## Computed mean nearest-neighbour distance and formation energy for crystals of space group Cmmm

The table below lists the mean nearest-neighbour distance and formation energy of 9 crystals of space group Cmmm, all calculated with SCAN+rVV10 in VASP.

| crystal | mean nearest-neighbour distance (Å) | formation energy (eV/atom) |
|---|---|---|
| W4C3 | 2.146 | 0.157 |
| Mo4C3 | 2.141 | −0.006 |
| Ta2Se5 | 2.488 | −0.349 |
| V4C3 | 2.015 | −0.605 |
| Ta2S5 | 2.368 | −0.732 |
| Ti4C3 | 2.114 | −0.955 |
| IrRuO4 | 1.942 | −1.144 |
| RuWO4 | 1.954 | −1.734 |
| Ta2O5 | 1.926 | −3.095 |

There is a general tendency in the table for the mean nearest-neighbour distance to be larger when the formation energy is higher. The trend does not hold for W4C3 and Ta2Se5. With 0.157 eV/atom, W4C3 has the higher formation energy (against −0.349 eV/atom for Ta2Se5), but its mean nearest-neighbour distance is smaller: 2.146 Å against 2.488 Å.